Here the calculated density and volume per atom are shown for 6 crystals that contain oxygen. The values come from revPBE+D4 calculations carried out in GPAW. The mean atomic mass follows from the formula of each crystal, so it is known before any calculation is run.

```
crystal	mean atomic mass (u)	density (g/cm³)	volume per atom (Å³)
CuO (P4_2/mmc)	39.77	6.0	11.02
BaTiO3 (P4mm)	46.64	5.9	13.22
Sr3SnO (Pm-3m)	79.51	4.8	27.60
SnO2 (rutile)	50.24	6.8	12.22
MgO (rock salt)	20.15	3.5	9.46
SrO (rock salt)	51.81	4.9	17.48
```

Looking at the density column, SnO2 comes out on top with 6.8 g/cm³ and MgO at the bottom with 3.5 g/cm³. For these crystals, the density does not follow the volume per atom in any clear way. The density of a crystal follows from two quantities: the mean atomic mass and the volume per atom. Dividing the first, in u, by the second, in Å³, and multiplying by 1.6605 yields g/cm³.